**Table of volume per atom, density and formation energy for crystals of two elements**

Using r2SCAN as implemented in VASP, the volume per atom, density and formation energy were computed for 9 crystals of two elements. The table summarizes these values. The mean atomic mass is derived from the composition given by the formula, not from any calculation.

| crystal | mean atomic mass (u) | volume per atom (Å³) | density (g/cm³) | formation energy (eV/atom) |
|---|---|---|---|---|
| Ta2B (I4/mcm) | 124 | 13.615 | 15.2 | -0.5706 |
| Ta2O5 (Pbam) | 63 | 17.287 | 6.1 | -2.9981 |
| SnS2 (Pbcn) | 61 | 22.439 | 4.5 | -0.3222 |
| NaGe2 (CdI2 type) | 56 | 23.278 | 4.0 | -0.0669 |
| Mg3As2 (P4_2/nmc) | 45 | 23.627 | 3.1 | -0.7802 |
| SrHg2 (P6/mmm) | 163 | 28.887 | 9.4 | -0.5606 |
| SiSe2 (C2) | 62 | 31.159 | 3.3 | -0.3426 |
| La5Ga3 (P6_3/mcm) | 113 | 31.276 | 6.0 | -0.5089 |
| Cs2Se (Pnma) | 115 | 44.938 | 4.2 | -1.2809 |

Crystals with a higher density tend to have a higher mean atomic mass as well, although the relation is not strict. A case that does not fit is that of Ta2O5 and Cs2Se. The density is 6.1 g/cm³ for Ta2O5 and 4.2 g/cm³ for Cs2Se, and the mean atomic mass is 63 u and 115 u, so the crystal with the higher density here has the lower mean atomic mass. Density depends on both atomic mass and volume per atom. For Cs2Se, the volume per atom of 44.938 Å³, compared with 17.287 Å³ for Ta2O5, more than offsets its heavier atoms, so Cs2Se is the less dense crystal. The crystals Ta2O5 and La5Ga3 have nearly the same density (6.1 g/cm³ and 6.0 g/cm³), but clearly different values of mean atomic mass (63 u and 113 u). The density ranges from 3.1 g/cm³ for Mg3As2 to 15.2 g/cm³ for Ta2B.